Here we report the change in volume per atom and distance to the site's neighbours for 12 point defects in crystals that contain antimony, all calculated with PBE+D3 using CP2K 2026.2.

```
crystal,crystal structure,defect,change in volume (%),mean distance to neighbours (Å)
GaIn2Sb3,Imm2,"Sn-doped, cell of 30 atoms",2.00,2.88
AlGaIn2Sb4,Cm,"Hg-doped, cell of 32 atoms",0.42,2.81
Bi2Sb2Se3S3,Pm,16.7% P,-0.83,2.70
BiSbTe2,P3m1,"As-doped, cell of 36 atoms",-0.78,2.84
Sb2Te2S,P1,"Sn-doped, cell of 30 atoms",-0.44,2.68
BiSbTe2Se,P2/m,12.5% I,1.83,3.25
Al3SbAs2,P3m1,"P-doped, cell of 24 atoms",-3.25,2.40
AlIn2Sb2As,Imm2,"25% Se, −4.5% biaxial strain in the (001) plane",0.37,2.75
GaSbTeSe2,R3m,"Pb-doped, cell of 35 atoms",0.33,3.05
AlGa3Sb2As2,P-4m2,16.7% Zn,-0.88,2.49
Al2In2Sb2AsP,Pmm2,25% Sn,4.00,2.78
Al2GaIn3Sb3As3,Cm,16.7% Ge,-1.07,2.62
```

- Crystals with a larger change in volume per atom mostly have a larger distance to the site's neighbours as well.
- Compare Al2In2Sb2AsP with 25% Sn with Pb-doped GaSbTeSe2: Al2In2Sb2AsP with 25% Sn has a larger change in volume per atom (4.00 % against 0.33 %), and still its distance to the site's neighbours is smaller (2.78 Å against 3.05 Å).
- Averaged over the 5 crystals that contain indium, the change in volume per atom comes to 1.14 %. The other crystals give a mean of -0.57 %.